Crystals that contain oxygen and their band gap and mean nearest-neighbour distance

We calculated the band gap and mean nearest-neighbour distance of 10 crystals that contain oxygen with PBEsol, using Quantum ESPRESSO. The results are given in the table. The mean atomic mass is not a calculated result. It follows from the formula.

\begin{tabular}{lrrrr}
\hline
crystal & structure & band gap (eV) & mean nearest-neighbour distance (Å) & mean atomic mass (u) \\
\hline
WMoO5 & Cmmm & 0.000 & 1.8601 & 51.4 \\
La2S2O & Pnma & 1.985 & 2.5541 & 71.6 \\
SrCa2P2O8 & R-3m & 5.455 & 1.7390 & 27.5 \\
ZrNbPb2O6 & P4mm & 0.000 & 2.1151 & 69.5 \\
AlGaP2O8 & C2 & 4.932 & 1.5802 & 23.9 \\
HgPbO3 & R-3c & 0.000 & 2.1831 & 91.2 \\
PbZrO3 & P4mm & 2.131 & 2.1301 & 69.3 \\
Be3CdO4 & Amm2 & 2.225 & 1.6715 & 25.4 \\
MgNiO2 & P4/mmm & 0.000 & 2.0628 & 28.7 \\
ZrNbO4 & P2\_1 & 0.000 & 2.0639 & 41.4 \\
\hline
\end{tabular}

Of all entries, La2S2O has the largest mean nearest-neighbour distance (2.5541 Å). AlGaP2O8 has the smallest (1.5802 Å). The mean atomic mass tends to be higher in crystals whose mean nearest-neighbour distance is larger. Compare La2S2O and HgPbO3. The mean nearest-neighbour distance is 2.5541 Å for La2S2O and 2.1831 Å for HgPbO3. The mean atomic mass of La2S2O, 71.6 u, is nevertheless lower than that of HgPbO3, 91.2 u.